**The lattice parameter a, net spin moment per atom and density of states near the Fermi level of crystals of the WC type**

Using PBE in the unnamed plane-wave code, we calculated the lattice parameter a, net spin moment per atom and density of states near the Fermi level of 7 crystals of the WC type, and the results are collected in the table below.

```
crystal  a (Å)  net moment per atom (μB)  DOS within 0.2 eV of the Fermi level (states/eV per atom)
DyEr      3.66                     3.795                                                      6.443
ErY       3.64                     0.983                                                      4.526
ErLu      3.56                     0.980                                                      4.418
CoW       2.72                     0.261                                                      1.011
HfMn      3.06                     1.447                                                      0.962
CoCu      2.50                     0.831                                                      0.971
CoRh      2.66                     1.252                                                      1.098
```

On the whole, crystals with a larger lattice parameter a also have a higher density of states near the Fermi level, though the rule is not strict. One pair that breaks the pattern is HfMn and CoRh. Although HfMn has a larger lattice parameter a (3.06 Å, compared with 2.66 Å for CoRh), its density of states near the Fermi level is lower (0.962 states/eV per atom, compared with 1.098 states/eV per atom). The 3 crystals that contain erbium have a mean lattice parameter a of 3.62 Å, against 2.74 Å for the rest.